Tabulated volume per atom, band gap and formation energy for crystals that contain zinc

Calculated values of the volume per atom, band gap and formation energy are given below for 14 crystals that contain zinc. They were obtained with r2SCAN+D3(BJ)-ATM, using the unnamed code.

```
crystal	structure	volume per atom (Å³)	band gap (eV)	formation energy (eV/atom)
Zn2Hg2Te3S	Pmm2	28.91	0.31	-0.39
MgZnO2	R-3m	9.43	3.03	-2.29
Mg2Zn3CdO6	Cm	12.35	1.61	-1.96
ZnSnO3	R-3	11.32	2.24	-1.75
TiZnO3	R-3	10.23	3.48	-2.68
Zn4Te3S	Pmm2	25.75	1.45	-0.63
ZnCd2C3N6	C2/m	12.18	2.73	-0.08
Zn3CdS4	P-43m	20.70	2.34	-0.97
ZnHg2TeS2	Imm2	26.26	0.21	-0.42
ZnAg2SnS4	I-4	22.68	0.97	-0.55
Zn3SeS2	Cm	20.35	2.34	-0.96
ZnAl2O4	spinel	9.36	4.82	-2.92
Zn3Al3SbAs2Se3	Cm	23.59	1.54	-0.65
HfZn2SnO6	R3	11.40	3.11	-2.28
```

The largest volume per atom in the table is found for Zn2Hg2Te3S (28.91 Å³), and the smallest volume per atom for ZnAl2O4 (9.36 Å³). The band gap tends to be smaller where the volume per atom is larger. Comparison of ZnCd2C3N6 with ZnSnO3 shows a departure from this pattern. The volume per atom of ZnCd2C3N6 is larger (12.18 Å³ compared with 11.32 Å³), whereas its band gap is larger (2.73 eV compared with 2.24 eV). When the 3 crystals that contain tellurium are taken separately, their volumes per atom average 26.97 Å³. The other crystals average 14.87 Å³.

It should be kept in mind that these calculations say nothing about whether all of the crystals can be made. Some of them exist only on paper.